This table holds calculated minimum direct gaps for 9 crystals that contain gallium. The calculations used LDA and were run in Elk 10.4.9. For the structures, I used the result of a relaxation with r2SCAN done before these runs. The mean atomic mass is fixed by the formula of each crystal, so it is not an output of the calculations.

```
crystal,structure,minimum direct gap (eV),mean atomic mass (u)
NbGaPt,half-Heusler,0.450,119
GaAs,zinc blende,0.229,72
AgGaS2,I-42d,0.864,60
LuGaO3,R-3c,3.817,59
GaBAs2,P-4m2,0.631,58
LaGaO3,R-3c,3.720,51
GaAlP2,P-4m2,1.553,40
GaAlN2,P3m1,2.898,31
Sc3GaO6,R3,4.262,30
```

Crystals with a higher mean atomic mass mostly have a smaller minimum direct gap. LuGaO3 does not follow this: its mean atomic mass is higher than that of GaAlP2 (59 u against 40 u), yet its minimum direct gap is larger (3.817 eV against 1.553 eV). A pair with almost equal mean atomic mass is LuGaO3 and GaBAs2, at 59 u and 58 u. Their minimum direct gap differs clearly, at 3.817 eV and 0.631 eV.